Using UPET 0.3.1 at the PET-OMat-S level, we calculated the mean nearest-neighbour distance and surface energy of 13 films with (110) faces. The table summarizes the results.

```
crystal        crystal structure    film  mean nearest-neighbour distance (Å)  surface energy (J/m²)
Re2W5(110)                  C2/m  12.9 Å                                2.657                   3.19
ScN(110)               rock salt  11.1 Å                                2.170                   2.68
NiPt(110)                 P4/mmm  11.5 Å                                2.612                   2.13
VPt2(110)                   Immm   8.9 Å                                2.640                   1.89
MnNi(110)              CsCl type   8.1 Å                                2.467                   1.80
Mn2NiAu(110)              P4/mmm   6.3 Å                                2.558                   1.36
ScInCu2(110)             Heusler   4.5 Å                                2.689                   1.25
HfSiO4(110)             I4_1/amd   4.6 Å                                1.734                   1.21
Al3InCu2(110)               Fmm2   8.6 Å                                2.544                   0.83
Ga2SeS(110)               Pmn2_1  10.4 Å                                2.358                   0.40
Sr2InPO6(110)              Fm-3m   5.4 Å                                1.815                   0.37
InSb(110)            zinc blende   9.2 Å                                2.865                   0.35
CdSe(110)            zinc blende   8.6 Å                                2.632                   0.26
```

Knowing the surface energy of a crystal in this table says little about its mean nearest-neighbour distance. For the 4 crystals that contain indium, the surface energy averages 0.70 J/m², compared with 1.66 J/m² for the rest. With 3.19 J/m², Re2W5(110) shows the highest surface energy. CdSe(110) shows the lowest, with 0.26 J/m².